# Computed bulk modulus and minimum optical phonon frequency for crystals that contain manganese

For 10 crystals that contain manganese, the bulk modulus and minimum optical phonon frequency were calculated with MACE-MPA-0 in MACE. The values are collected in the following table.

```
crystal     structure  bulk modulus (GPa)  min. optical phonon at Γ (cm⁻¹)
MnCoB2         Pmn2_1              228.88                            172.2
TaMn4Al8       I4/mmm              109.72                             54.9
VMnSi2           P2_1              141.61                            132.6
MnGa2O4        spinel              160.60                            119.4
Zr2MnCoSe2        R3m              161.98                             79.4
Mn3Cr3Bi2       P-6m2               60.21                             61.7
MnCrB7C            Pm              281.38                            178.3
MnCo2WP2       Pmn2_1              171.30                             95.0
Mn3Fe3Sn2       P-6m2               73.13                             83.1
Mn2TeSe        P4/mmm               48.06                             31.9
```

A crystal with a higher bulk modulus usually also has a higher minimum optical phonon frequency, with some exceptions. The comparison of Zr2MnCoSe2 with VMnSi2 departs from the trend: the bulk modulus is 161.98 GPa for Zr2MnCoSe2 and 141.61 GPa for VMnSi2, but the minimum optical phonon frequency is 79.4 cm⁻¹ and 132.6 cm⁻¹, so Zr2MnCoSe2 has the lower value. Of all entries, MnCrB7C shows the highest bulk modulus and Mn2TeSe the lowest, with values of 281.38 GPa and 48.06 GPa. Not all of these crystals are necessarily accessible in practice. The calculations do not address this, and some exist only on paper.